# Computed values of band gaps for crystals with the wurtzite structure

Calculations with G0W0@PBEsol in VASP were carried out for 16 crystals with the wurtzite structure. The table gives the resulting band gaps. Prior to these calculations, all structures had been relaxed using PBE. The mean atomic mass listed in the table is not a calculated result. It follows directly from the chemical formula.

| crystal | band gap (eV) | mean atomic mass (u) |
|---|---|---|
| GaP | 2.0 | 50 |
| SiC | 3.2 | 20 |
| GeC | 3.1 | 42 |
| BeTe | 3.0 | 68 |
| CuI | 2.0 | 95 |
| ZnS | 3.2 | 49 |
| BN | 6.7 | 12 |
| InP | 0.9 | 73 |
| LiCl | 8.6 | 21 |
| CuCl | 1.5 | 49 |
| AlAs | 2.3 | 51 |
| BeS | 5.1 | 21 |
| SnC | 1.3 | 65 |
| BeO | 10.1 | 13 |
| BeSe | 4.4 | 44 |
| SiGe | 0.9 | 50 |

The band gap decreases monotonically in the series BeO 10.1 eV, BeS 5.1 eV, BeSe 4.4 eV, BeTe 3.0 eV, in which one element descends through its group. The band gap and the mean atomic mass tend to move in opposite directions: where the band gap is larger, the mean atomic mass is mostly lower. The tendency does not hold for BeTe and CuCl. Although the band gap of BeTe is larger (3.0 eV, compared with 1.5 eV), its mean atomic mass of 68 u is higher than the 49 u of CuCl.